### Results: mean nearest-neighbour distance and minimum direct gap for crystals that contain germanium

This table holds the mean nearest-neighbour distance and minimum direct gap of 12 crystals that contain germanium, calculated with r2SCAN+SOC in the unnamed plane-wave code. Mean atomic mass is taken from the formula and is not an output of the runs.

```
crystal            mean nearest-neighbour distance (Å)  mean atomic mass (u)  minimum direct gap (eV)
IrGeP (Pmn2_1)                                  2.3575                 98.61                     0.62
Cu2HgGeS4 (I-42m)                               2.3033                 66.07                     0.30
Hf3GeO8 (P-4m2)                                 1.9940                 61.34                     1.67
HfGeO4 (I4_1/a)                                 1.8303                 52.52                     5.14
GeC (zinc blende)                               1.9779                 42.32                     3.74
GeC (P3m1)                                      1.9763                 42.32                     3.51
ZnGeN2 (Pna2_1)                                 1.8979                 41.51                     2.30
GeO2 (Pbca)                                     1.8690                 34.88                     2.94
GeO2 (P4_12_12)                                 1.7444                 34.88                     4.20
SrGeF6 (Fm-3m)                                  1.8748                 34.28                     7.28
Si11Ge (P3m1)                                   2.3588                 31.80                     1.67
Si5GeC6 (P3m1)                                  1.8921                 23.76                     3.53
```

As a rule in this table, a larger mean nearest-neighbour distance goes together with a smaller minimum direct gap. I note GeC (zinc blende) against GeO2 (Pbca) as an exception: the mean nearest-neighbour distance is 1.9779 Å vs. 1.8690 Å, so the mean nearest-neighbour distance of GeC (zinc blende) is larger, while its minimum direct gap, 3.74 eV, is larger than the 2.94 eV I get for GeO2 (Pbca). Similar mean nearest-neighbour distance does not mean similar minimum direct gap here: SrGeF6 (1.8748 Å, 7.28 eV) and Si5GeC6 (1.8921 Å, 3.53 eV).